## Sheets that contain selenium: ionisation energy, minimum direct gap and electron affinity

For 7 sheets that contain selenium I computed the ionisation energy, minimum direct gap and electron affinity using optB86b-vdW as implemented in VASP. The values are collected below. Before these calculations I relaxed the structures with rev-vdW-DF2.

```
crystal,form,ionisation energy (eV),minimum direct gap (eV),electron affinity (eV)
Ge2SeS,2 layers,4.851,1.248,3.7
WTeSe,single layer,4.992,1.195,3.8
GeSe,4 layers,4.673,0.876,3.8
MoTeSe,single layer,5.191,1.171,4.0
PtSeS,2 layers,5.426,1.016,4.9
ZrSe2,3 layers,5.691,1.041,5.4
ZrSn2Se6,2 layers,5.995,0.617,5.8
```

On the whole, the electron affinity is smaller where the minimum direct gap is larger. Compare ZrSe2 with GeSe: the first has the larger minimum direct gap (1.041 eV against 0.876 eV) and still the larger electron affinity (5.4 eV against 3.8 eV).